For 10 crystals of space group F-43m that contain oxygen, the formation energy and lattice parameter a were calculated with SevenNet-l3i5 in SevenNet, and the results are collected in the following table. It should be borne in mind that the mean atomic mass is determined by the chemical formula alone and was not calculated.

```
crystal	mean atomic mass (u)	formation energy (eV/atom)	a (Å)
ZnCdRh4O8	51.2	-0.8456	8.807
ZnSO4	26.9	-1.3497	7.847
SrNdTaZnO6	57.4	-2.6678	8.055
KCaZrTaO6	44.7	-2.9006	8.199
HgSO4	49.4	-0.8480	8.580
BaZrSnPbO6	65.0	-2.3104	8.388
KLiTaNbO6	41.6	-2.4921	8.019
MgSc4ZnO8	28.4	-3.0945	8.813
CaRuPbBiO6	65.3	-1.2481	8.395
ZrSiO4	30.6	-2.9760	8.329
```

Within this set of crystals, the lattice parameter a shows no evident dependence on the mean atomic mass. Among the crystals listed, MgSc4ZnO8 has the largest lattice parameter a, at 8.813 Å, whereas the smallest lattice parameter a, 7.847 Å, belongs to ZnSO4.